Listed are 10 crystals of space group F-43m that contain sulfur together with their band gaps. The values were calculated in GPAW with HSE06@PBE. The structural parameters on which these values rest were obtained in an earlier relaxation with PBE. The column giving the mean atomic mass follows from the formula and therefore carries no computational uncertainty.

```
crystal   band gap (eV)  mean atomic mass (u)
PtTeS               1.0                118.25
ReTeS               0.6                115.29
WSBr                1.8                 98.60
MoSBr               1.7                 69.30
CdZnS2              2.3                 60.48
Zn2SeS              2.4                 60.45
HgSO4               3.6                 49.44
K2ZrZnS4            2.5                 45.38
Al5AgS8             2.4                 35.66
ZnSO4               6.2                 26.91
```

Taken as a whole, the data suggest that a larger band gap is usually accompanied by a lower mean atomic mass. An exception is HgSO4 compared with Al5AgS8: its band gap is larger, 3.6 eV against 2.4 eV, yet its mean atomic mass, 49.44 u, is higher than the 35.66 u of Al5AgS8.